The table lists 10 point defects in crystals that contain magnesium. For each crystal it gives the distance to the site's neighbours, change in volume per atom and gap between filled and empty levels. All values were calculated with r2SCAN in VASP 6.6.1.

| crystal | crystal structure | defect | mean distance to neighbours (Å) | change in volume (%) | gap between filled and empty levels (eV) |
|---|---|---|---|---|---|
| MgO2 | Pa-3 | Br-doped, cell of 48 atoms | 2.200 | 4.36 | 1.998 |
| MgCO3 | R-3c | Cd-doped, cell of 40 atoms | 2.265 | 3.26 | 5.387 |
| Mg2InSbN4 | Pmn2_1 | Ge-doped, cell of 32 atoms | 1.877 | -1.49 | 0.000 |
| MgF2 | P4_2/mnm | In-doped, cell of 24 atoms | 2.243 | 7.20 | 0.077 |
| MgSiN2 | I-42d | Sb-doped, cell of 40 atoms | 2.337 | 2.76 | 0.136 |
| MgAlInO4 | Imma | Si-doped, cell of 28 atoms | 1.817 | -3.36 | 0.000 |
| MgHg2Te2Se | P3m1 | 12.5% Ag | 2.694 | -1.44 | 0.000 |
| MgCd3Se2S2 | Cmm2 | In-doped, cell of 32 atoms | 2.607 | 1.81 | 0.000 |
| Mg3P2 | Pn-3m | 25% Se | 2.804 | 2.68 | 0.000 |
| MgZnO2 | Cm | 16.7% Cu | 1.974 | -0.30 | 0.479 |

Consider the 4 crystals that contain oxygen. On average their gap between filled and empty levels is 1.966 eV. The other crystals average 0.036 eV. Crystals with a larger change in volume per atom mostly have a larger gap between filled and empty levels as well. This is a tendency, not a strict rule. Compare In-doped MgF2 with Cd-doped MgCO3. The change in volume per atom is larger for In-doped MgF2, at 7.20 % against 3.26 %. The gap between filled and empty levels of In-doped MgF2, 0.077 eV, is nevertheless smaller than that of Cd-doped MgCO3, 5.387 eV.